This table holds calculated mean nearest-neighbour distance, formation energy and density for 9 crystals that contain sulfur. The method is PBEsol, the program GPAW. The mean atomic mass needs no calculation beyond the formula.

```
crystal       structure  mean nearest-neighbour distance (Å)  formation energy (eV/atom)  mean atomic mass (u)  density (g/cm³)
KLiMnS2           I-4m2                                2.612                     -0.9913                 33.02             2.62
Na4ZnCdS4          I222                                2.531                     -0.9447                 39.80             2.99
AlInS3               Cm                                2.378                     -0.8000                 47.60             3.83
Ta2S5              Pbam                                2.295                     -0.6597                 74.60             4.84
GeSn3S4             R3m                                2.647                     -0.4155                 69.62             4.99
Ge2Sn2SeS3           Cm                                2.683                     -0.3610                 69.73             5.27
Ge8Se5S3           P2/m                                2.727                     -0.2572                 67.00             5.42
Zn2Cd2TeSe2S       P3m1                                2.488                     -0.5369                 84.15             5.45
Ga2TeS           P4/mmm                                2.764                     -0.2901                 74.78             5.86
```

- In most cases, the crystals with the larger mean nearest-neighbour distance also have the higher formation energy.
- One exception is KLiMnS2. Its mean nearest-neighbour distance is larger than that of Ta2S5, 2.612 Å against 2.295 Å, but its formation energy is lower, -0.9913 eV/atom against -0.6597 eV/atom.
- At 2.764 Å, the mean nearest-neighbour distance of Ga2TeS is the largest in the table. At 2.295 Å, that of Ta2S5 is the smallest.

Whether each of these crystals can actually be made is not shown by such calculations, and some are known only on paper.